### Summary of calculated ionisation energy, minimum direct gap and electron affinity in films that contain zinc

Here we summarize PBEsol calculations in CP2K of the ionisation energy, minimum direct gap and electron affinity for 7 films that contain zinc. The structures used here come from an earlier relaxation with HSE06.

| crystal | crystal structure | film | ionisation energy (eV) | minimum direct gap (eV) | electron affinity (eV) |
|---|---|---|---|---|---|
| TaZn2N3(100) | Cmc2_1 | 9.7 Å | 5.71 | 2.574 | 3.420 |
| ZnAl4As4Se(11-20) | R3m | 4.0 Å | 5.55 | 2.015 | 3.559 |
| ZnCd4Te4Se(100) | I-4m2 | 4.5 Å | 5.37 | 1.867 | 3.507 |
| SrZnO2(010) | Pnma | 5.0 Å | 4.10 | 1.137 | 2.968 |
| Sr2ZnBiP(010) | P2_1/m | 8.9 Å | 4.04 | 0.846 | 3.245 |
| MgZn2P2(11-20) | P-3m1 | 7.8 Å | 4.79 | 0.764 | 4.029 |
| Zn2GeSnAs4(100) | I-4 | 8.6 Å | 4.74 | 0.493 | 4.506 |

Of all the crystals listed, TaZn2N3(100) has the largest minimum direct gap (2.574 eV) and Zn2GeSnAs4(100) the smallest (0.493 eV). There is a tendency for the ionisation energy and the minimum direct gap to rise together, so a higher ionisation energy usually comes with a larger minimum direct gap. One exception is MgZn2P2(11-20), with an ionisation energy of 4.79 eV and a minimum direct gap of 0.764 eV, compared with SrZnO2(010), with an ionisation energy of 4.10 eV and a minimum direct gap of 1.137 eV. Its ionisation energy is higher, but its minimum direct gap is smaller.